I calculated the band gap and lattice parameter a of 7 crystals of space group I-4 that contain oxygen with LDA. The program used was Quantum ESPRESSO 7.5. The results are collected in the table. The mean atomic mass follows from the formula alone. No calculation was needed for it. Calculations of this kind do not show whether all of these crystals can be made. Some of them exist only on paper.

| crystal | mean atomic mass (u) | band gap (eV) | a (Å) |
|---|---|---|---|
| BPO4 | 18 | 7.5 | 4.30 |
| SiGeSn2O8 | 39 | 1.9 | 4.72 |
| GaPO4 | 27 | 4.8 | 4.82 |
| AlPO4 | 20 | 5.8 | 4.94 |
| Zr2HfTiO8 | 45 | 3.4 | 4.98 |
| SrCaTiPtO6 | 47 | 1.0 | 5.38 |
| BaSrMo2O8 | 45 | 3.8 | 5.43 |

The table spans values of the lattice parameter a from 4.30 Å to 5.43 Å. The top value is found for BaSrMo2O8. The bottom value is found for BPO4. The columns for mean atomic mass and lattice parameter a show a trend. The lattice parameter a mostly increases as the mean atomic mass increases. Comparing SiGeSn2O8 and AlPO4 shows an exception. The mean atomic mass is higher for SiGeSn2O8 (39 u) than for AlPO4 (20 u). The lattice parameter a, however, is smaller for SiGeSn2O8 (4.72 Å) than for AlPO4 (4.94 Å). The mean lattice parameter a differs between two groups. It is 4.69 Å for the 3 crystals that contain phosphorus. It is 5.13 Å for the others. One element changes down its group in the series BPO4 4.30 Å, AlPO4 4.94 Å, GaPO4 4.82 Å. The lattice parameter a neither increases nor decreases all the way.